## Table of maximum gap near the Fermi level and change in volume per atom: point defects in crystals that contain carbon

I computed the maximum gap near the Fermi level and change in volume per atom for 18 point defects in crystals that contain carbon with r2SCAN, using VASP 6.6.1, and collect the results in the following table.

```
crystal	crystal structure	defect	max. gap near the Fermi level (eV)	change in volume (%)
Mg2C3	Pnnm	Sb-doped, cell of 30 atoms	0.83	5.3
SiCO4	I4_1md	25% Ga	2.63	0.0
Si5SnC6	P3m1	16.7% N	0.89	-0.7
K2PtC2	P-3m1	25% B	0.68	4.9
CaCO3	R-3c	25% Cu	3.45	-6.4
Ag2CO3	P2_1/m	Mg-doped, cell of 36 atoms	0.77	0.6
CaMgC2O6	R-3	Ga-doped, cell of 40 atoms	5.19	2.8
CdCO3	R-3c	25% B	2.94	0.3
Si7SnC8	Pm	6.25% N	1.82	-0.6
Y3C2I	P-3m1	N-doped, cell of 24 atoms	0.61	-1.3
SiC	P6_3mc	12.5% In	0.25	6.1
Mg2C	antifluorite	Se-doped, cell of 48 atoms	0.85	2.5
GeC7	P-43m	Si-doped, cell of 64 atoms	2.67	-0.5
Al4SeC2S	I-4	Cl-doped, cell of 64 atoms	1.82	-0.3
NiCO3	R-3c	Cr-doped, cell of 40 atoms	2.24	1.2
TiSiC2	P3m1	Al-doped, cell of 48 atoms	0.57	0.8
SiGe3C4	Cm	25% Sb	2.31	3.4
Na2MgC2O6	R-3	Hg-doped, cell of 44 atoms	2.75	3.2
```

- Knowing the change in volume per atom of a crystal in this table tells me little about its maximum gap near the Fermi level.
- I average the maximum gap near the Fermi level separately: 2.85 eV for the 7 crystals that contain oxygen, and 1.21 eV for the rest.
- In this table Ga-doped CaMgC2O6 has the largest maximum gap near the Fermi level, 5.19 eV, and SiC with 12.5% In the smallest, 0.25 eV.